This entry holds the density of states near the Fermi level and work function of 11 films with (001) faces, as calculated with PBE in VASP. The structures used here come from earlier relaxations with LDA.

| crystal | crystal structure | film | DOS within 0.2 eV of the Fermi level (states/eV per atom) | work function (eV) |
|---|---|---|---|---|
| Ti3Se2O4(001) | – | 9 Å, Se at the surface | 0.461 | 5.252 |
| Co2C(001) | Pnnm | 7.1 Å | 1.460 | 5.138 |
| Al2CoRu(001) | P2_1 | 9.3 Å | 1.079 | 4.508 |
| TiSi2(001) | Cmcm | 10.6 Å | 0.319 | 4.421 |
| Ta2VC3(001) | Immm | 4.6 Å | 0.701 | 4.144 |
| Ni3Sn2Sb2(001) | C2/m | 15.1 Å | 0.443 | 4.134 |
| TiSi(001) | Pnma | 9.9 Å | 0.822 | 4.092 |
| TiNi(001) | Cmcm | 18.4 Å | 0.776 | 3.896 |
| Ta3Nb2(001) | C2/m | 10.3 Å | 1.220 | 3.695 |
| TiB(001) | Pnma | 9.0 Å | 0.718 | 3.650 |
| ZrHf2C3(001) | Immm | 19.5 Å | 0.281 | 3.528 |

Ti3Se2O4(001) has the largest work function here, at 5.252 eV, and ZrHf2C3(001) the smallest, at 3.528 eV. There is no clear link between work function and density of states near the Fermi level in this set. Although Ta3Nb2(001) and TiB(001) share nearly the same work function (3.695 eV, 3.650 eV), they differ clearly in density of states near the Fermi level (1.220 states/eV per atom, 0.718 states/eV per atom).